### Maximum shift of a host atom, defect formation energy, outward shift of the neighbours and maximum gap near the Fermi level of point defects in crystals that contain tin

This table covers 8 point defects in crystals that contain tin and gives maximum shift of a host atom, defect formation energy, outward shift of the neighbours and maximum gap near the Fermi level for each. The values come from r2SCAN+rVV10 calculations run in the unnamed code.

| crystal | crystal structure | defect | max. shift of a host atom (Å) | defect formation energy (eV) | mean outward shift of neighbours (Å) | max. gap near the Fermi level (eV) |
|---|---|---|---|---|---|---|
| TiSnS4 | P-3m1 | Ti vacancy, cell of 23 atoms | 0.8 | 5.862 | 0.075 | 1.3 |
| Ti2SnPb3O9 | Cm | Pb vacancy (3-fold site), cell of 44 atoms | 0.5 | 4.803 | 0.134 | 2.0 |
| GeSnTeSe | Pm | Se vacancy (next to 3 Ge), cell of 31 atoms | 0.9 | 2.328 | −0.099 | 0.5 |
| MgSn2Pb2Se5 | Imm2 | Se-on-Pb antisite (site 2 of 2), cell of 30 atoms | 0.4 | 2.142 | 0.050 | 0.3 |
| HfPtSn2S8 | P3m1 | Sn-on-S antisite (site 7 of 8), cell of 36 atoms | 0.7 | 2.127 | 0.087 | 0.3 |
| CdSn5S6 | Pm | S-on-Sn antisite (site 3 of 5), cell of 24 atoms | 0.5 | 1.720 | 0.246 | 0.6 |
| Sn2SeS | Pmn2_1 | S-on-Se antisite, cell of 32 atoms | 0.1 | −0.204 | −0.081 | 1.0 |
| SnPb5Te4S2 | Pm | S-on-Te antisite (site 1 of 4), cell of 24 atoms | 0.2 | −0.345 | −0.139 | 0.5 |

No crystal in the table exceeds the Ti vacancy in TiSnS4 in defect formation energy, at 5.862 eV. None falls below the S-on-Te antisite in SnPb5Te4S2, at −0.345 eV. Crystals with a larger maximum shift of a host atom tend to have a higher defect formation energy. The Sn-on-S antisite in HfPtSn2S8 and the Pb vacancy in Ti2SnPb3O9 go against this. The Sn-on-S antisite in HfPtSn2S8 has the larger maximum shift of a host atom (0.7 Å against 0.5 Å) but the lower defect formation energy (2.127 eV against 4.803 eV).

All defects here carry no charge. Energies refer to atoms exchanged with the pure elements.